### Computed values for crystals of three elements: band gaps

For 9 crystals of three elements we have calculated the band gaps with G0W0@PBEsol, using VASP 6.6.1, and the results are collected in the following table. All crystal structures were first relaxed with a different method, namely PBEsol, and then used in these calculations. The mean atomic mass needs no calculation of this kind, since the formula determines it.

| crystal | band gap (eV) | mean atomic mass (u) |
|---|---|---|
| ZrHfSe4 (P-4m2) | 0.669 | 98 |
| BaLiAs (P-6m2) | 1.087 | 73 |
| YTaO4 (I-4m2) | 4.183 | 56 |
| MgZn2O3 (I-4m2) | 2.990 | 34 |
| TiGeO3 (cubic perovskite) | 3.235 | 34 |
| NaCaP (P-62m) | 2.322 | 31 |
| Al2GaN3 (P-3m1) | 4.340 | 28 |
| Al2GaN3 (P6_3mc) | 4.669 | 28 |
| NaPN2 (I-42d) | 6.493 | 20 |

The largest band gap in the table belongs to NaPN2 (6.493 eV), the smallest to ZrHfSe4 (0.669 eV). The band gap tends to run against the mean atomic mass. Crystals whose mean atomic mass is higher mostly show a smaller band gap, though not in every case. Exceptions exist, and YTaO4 and NaCaP provide one. Although YTaO4 has the higher mean atomic mass of the two, 56 u against 31 u, its band gap of 4.183 eV is larger than that of NaCaP, 2.322 eV.